# Crystals that contain indium and their calculated effective electron mass, volume per atom, band gap and formation energy

The table lists the effective electron mass, volume per atom, band gap and formation energy of 13 crystals that contain indium. All values were calculated with PBEsol in VASP 6.6.1.

| crystal | electron mass (mₑ) | volume per atom (Å³) | band gap (eV) | formation energy (eV/atom) |
|---|---|---|---|---|
| Al4InSb2P3 (Cm) | 0.364 | 24.67 | 0.842 | −0.283 |
| Al3GaIn3P7 (R3m) | 0.144 | 22.45 | 0.929 | −0.361 |
| ScIn2N3 (Cmc2_1) | 0.357 | 15.04 | 1.534 | −0.600 |
| KInSe2 (P-4m2) | 0.202 | 34.33 | 0.766 | −0.758 |
| Sc2AlIn3N6 (Pm) | 0.418 | 11.45 | 1.714 | −0.764 |
| YInN2 (P-3m1) | 0.302 | 13.43 | 0.742 | −0.874 |
| Y2GaInN4 (Pm) | 0.123 | 15.52 | 0.615 | −0.883 |
| Sc2AlInN4 (Fmmm) | 0.461 | 10.92 | 1.281 | −1.225 |
| RbKNaInCl6 (F-43m) | 0.415 | 27.87 | 3.142 | −1.651 |
| LiInO2 (P6_3/mmc) | 0.319 | 13.50 | 1.862 | −1.702 |
| InCuSi2O6 (C2/c) | 0.766 | 14.35 | 1.324 | −2.082 |
| LiHf2InO6 (R3) | 0.495 | 12.05 | 3.992 | −2.876 |
| La2ScInO6 (Fm-3m) | 0.697 | 13.54 | 2.471 | −2.878 |

At 0.766 mₑ, the effective electron mass of InCuSi2O6 is the largest in the set. At 0.123 mₑ, that of Y2GaInN4 is the smallest. Crystals with a larger effective electron mass tend to have a larger band gap.

InCuSi2O6 runs against this tendency when compared with RbKNaInCl6. Its effective electron mass is larger, with 0.766 mₑ as opposed to 0.415 mₑ. Its band gap, however, is smaller, with 1.324 eV as opposed to 3.142 eV. Sc2AlInN4 likewise breaks the pattern relative to LiInO2. It has the larger effective electron mass of the two, 0.461 mₑ compared with 0.319 mₑ. Its band gap is nonetheless smaller, 1.281 eV compared with 1.862 eV. A similar effective electron mass does not imply a similar band gap. Sc2AlIn3N6 and RbKNaInCl6 have effective electron masses of 0.418 mₑ and 0.415 mₑ but band gaps of 1.714 eV and 3.142 eV. Measured band gaps are usually larger than those obtained with PBEsol.